### Calculated minimum optical phonon frequency and elastic constant C44 of crystals of space group P4/mmm

For 12 crystals of space group P4/mmm, the minimum optical phonon frequency and elastic constant C44 listed here were obtained from calculations with PBEsol, carried out in VASP 6.6.1. It should be understood that the mean atomic mass follows from the formula and is not a calculated result.

| crystal | mean atomic mass (u) | min. optical phonon at Γ (cm⁻¹) | C44 (GPa) |
|---|---|---|---|
| CdHgTeS | 118.2 | −42 | 19.8 |
| K3Ta2NbO9 | 47.7 | −168 | 97.9 |
| Sc2AlGaN4 | 30.3 | 118 | 175.0 |
| Ti2CuRu | 65.1 | 146 | 70.6 |
| Mn2ZnNi | 58.5 | 170 | 115.0 |
| KZn4As3 | 65.7 | 31 | 10.3 |
| Pb4TeSe2S | 143.3 | −47 | 15.9 |
| BaSrH4 | 38.2 | 92 | 22.1 |
| CaMg2SbN | 44.9 | 79 | 56.1 |
| YSc5N6 | 33.1 | 121 | 156.1 |
| TiAlCo2 | 48.2 | 195 | 112.0 |
| CaPbBi2 | 166.3 | 55 | 19.4 |

Of the crystals in the table, Sc2AlGaN4 has the highest elastic constant C44, at 175.0 GPa, and KZn4As3 the lowest, at 10.3 GPa. Taken as a whole, the table shows a lower mean atomic mass for crystals whose elastic constant C44 is higher. An exception is found in Mn2ZnNi and BaSrH4. The elastic constant C44 of Mn2ZnNi is higher (115.0 GPa against 22.1 GPa), but its mean atomic mass, at 58.5 u, is higher than that of BaSrH4, at 38.2 u. The mean elastic constant C44 is 129.1 GPa for the 3 crystals that contain nitrogen, as against 53.7 GPa for the rest of the table. Negative values in the phonon table are to be read as imaginary frequencies, and their presence shows that the structure, in this form, is not stable.